We have now calculated the effective hole mass and minimum direct gap for 8 crystals of three elements, using PW91 in SIESTA, and the results are collected in the table. The crystal structures were relaxed beforehand with PBE.

```
crystal,hole mass (mₑ),minimum direct gap (eV)
MgZnO2 (Cm),0.870,1.977
Lu4Ti3O12 (R-3),0.936,2.701
Sc4Ti3O12 (R-3),1.010,2.680
AlAsO3 (R3m),1.443,4.503
HfSn3O8 (Pmmm),1.624,1.136
HfGe3O8 (Pmmm),1.719,0.832
Zr3HfO8 (Pmmm),2.012,3.461
Ti3GeO8 (Pmmm),2.111,1.234
```

At the top end of the effective hole mass column is Ti3GeO8 (2.111 mₑ), and at the bottom end is MgZnO2 (0.870 mₑ). Put side by side, the minimum direct gap and effective hole mass values show no clear pattern. Averaged over the 3 crystals that contain hafnium, the effective hole mass is 1.785 mₑ. The other crystals average 1.274 mₑ.